**Films with (110) faces that contain oxygen: mean nearest-neighbour distance and surface energy**

Here are 7 films with (110) faces that contain oxygen, each with its mean nearest-neighbour distance and surface energy. The numbers come from calculations with rigid-ion Morse, run in LAMMPS.

| crystal | crystal structure | film | mean nearest-neighbour distance (Å) | surface energy (J/m²) |
|---|---|---|---|---|
| Ba2Sn3O8(110) | C2/m | 17.1 Å | 2.111 | 1.11 |
| BaSrO2(110) | P4/mmm | 10.7 Å | 2.616 | 0.53 |
| MgZn2O3(110) | Cmc2_1 | 9.7 Å | 1.937 | 1.28 |
| SiGeO4(110) | I4_1md | 6.5 Å | 1.689 | 1.87 |
| Ca4ZnO5(110) | I4/m | 5.3 Å | 2.241 | 1.28 |
| SrO(110) | rock salt | 5.4 Å | 2.534 | 1.10 |
| Mg3Zn2O5(110) | I4/mmm | 4.2 Å | 2.088 | 1.05 |

The mean nearest-neighbour distance spans a range from 1.689 Å for SiGeO4(110) to 2.616 Å for BaSrO2(110). The surface energy and the mean nearest-neighbour distance mostly pull in opposite directions. A higher surface energy usually comes with a smaller mean nearest-neighbour distance. Ca4ZnO5(110) and Mg3Zn2O5(110) break the pattern. The surface energy of Ca4ZnO5(110), 1.28 J/m², is higher than the 1.05 J/m² of Mg3Zn2O5(110). Even so, its mean nearest-neighbour distance is larger: 2.241 Å against 2.088 Å. The surface energy barely separates Ba2Sn3O8(110) (1.11 J/m²) from SrO(110) (1.10 J/m²). The mean nearest-neighbour distance does, at 2.111 Å and 2.534 Å.